Crystals that contain nickel: formation energy, density of states near the Fermi level and volume per atom

Below, formation energy, density of states near the Fermi level and volume per atom for 13 crystals that contain nickel. All of it was calculated in the unnamed code at the r2SCAN level.

| crystal | formation energy (eV/atom) | DOS within 0.2 eV of the Fermi level (states/eV per atom) | volume per atom (Å³) |
|---|---|---|---|
| KNi2Se2 (I4/mmm) | −0.595 | 1.12 | 19.94 |
| NiCu3Se2S2 (Cmm2) | −0.221 | 0.74 | 19.42 |
| AlNi2 (I4/mmm) | −0.429 | 0.62 | 11.26 |
| Ni2B (I4/mcm) | −0.288 | 0.58 | 8.53 |
| Al3CoNiCu (Amm2) | −0.299 | 0.46 | 12.30 |
| NiAuPd4Sn2 (Pmmm) | −0.333 | 0.46 | 15.87 |
| In3Ni2Cu2Sn (Pmm2) | −0.006 | 0.46 | 16.83 |
| InNiCu2 (F-43m) | −0.009 | 0.40 | 13.36 |
| NiSn2 (P-3m1) | 0.045 | 0.39 | 20.27 |
| NiCuAg4Sb2 (Pmm2) | 0.140 | 0.31 | 17.46 |
| NiSnSb (Pmn2_1) | −0.142 | 0.29 | 20.78 |
| Ni2Pd3PtSi3 (Amm2) | −0.653 | 0.21 | 13.15 |
| Al6Ni2CuPt (P3m1) | −0.657 | 0.20 | 14.46 |

Knowing the density of states near the Fermi level here tells you little about the volume per atom. KNi2Se2 has the highest density of states near the Fermi level in the table, 1.12 states/eV per atom, while Al6Ni2CuPt has the lowest, 0.20 states/eV per atom.